This log entry collects the density and volume per atom of 8 crystals that contain aluminium, calculated at the PBEsol level in Quantum ESPRESSO 7.5. The column for mean atomic mass is fixed by each formula and was not calculated.

| crystal | structure | density (g/cm³) | mean atomic mass (u) | volume per atom (Å³) |
|---|---|---|---|---|
| Al3GaB2N6 | P31m | 4.0 | 21 | 8.93 |
| AlInO3 | Imma | 6.3 | 38 | 9.96 |
| TiCr3Al2C2 | P3m1 | 5.1 | 35 | 11.39 |
| Y2AlGaN4 | I-4 | 5.4 | 41 | 12.77 |
| Zr2ZnAl2Ni | C2/m | 6.1 | 60 | 16.42 |
| Nb3Al3As8 | P-6 | 4.9 | 69 | 23.05 |
| Al2In2As3P | Pmm2 | 4.5 | 67 | 24.64 |
| AlIn2SbAs4 | P3m1 | 5.1 | 85 | 27.56 |

Looking down the density column, the values run from 4.0 g/cm³ for Al3GaB2N6 to 6.3 g/cm³ for AlInO3. Across these crystals, volume per atom and density do not follow each other in any evident way. For reference: density equals mean atomic mass over volume per atom, and with u and Å³ a factor of 1.6605 converts the result to g/cm³.